Table lists 17 crystals that contain aluminium with transverse speed of sound, Poisson's ratio and formation energy, calculated with r2SCAN in VASP.

```
crystal          structure  transverse speed of sound (km/s)  Poisson's ratio  formation energy (eV/atom)
Sc3AlC               Pm-3m                             5.344             0.17                       -0.73
Al3GaAs2P2              Pm                             3.774             0.25                       -0.63
AlSb                  Pa-3                             2.853             0.22                       -0.12
Al2InSi3C3N3          P31m                             5.819             0.22                       -0.74
Al2Ru         antifluorite                             2.929             0.35                       -0.37
CsAlS2                C2/c                             1.708             0.29                       -1.57
AlGa3O6                 R3                             4.480             0.29                       -2.41
AlGaAg2Te4             I-4                             1.793             0.33                       -0.39
AlPt                 P2_13                             2.572             0.32                       -1.12
Sc4AlN5               I4/m                             6.227             0.20                       -1.98
TiAl3N4              Pm-3m                             6.968             0.19                       -1.47
Al3SbP2               P3m1                             3.712             0.26                       -0.50
AlGaIn2Sb4            Pmm2                             2.262             0.27                       -0.23
Al2GaInSb4           P-4m2                             2.443             0.26                       -0.24
MnAl2               P4/mmm                             4.389             0.19                       -0.16
Al2CuAuSe4             I-4                             1.734             0.39                       -0.66
V6AlSn                Pm-3                             2.900             0.36                       -0.13
```

Crystals with a higher transverse speed of sound mostly have a lower Poisson's ratio. AlGa3O6 vs AlSb: the transverse speed of sound of AlGa3O6 is higher (4.480 km/s vs 2.853 km/s), its Poisson's ratio higher (0.29 vs 0.22). Contrary to the trend. Similar transverse speed of sound, different Poisson's ratio: CsAlS2 (1.708 km/s, 0.29) and Al2CuAuSe4 (1.734 km/s, 0.39).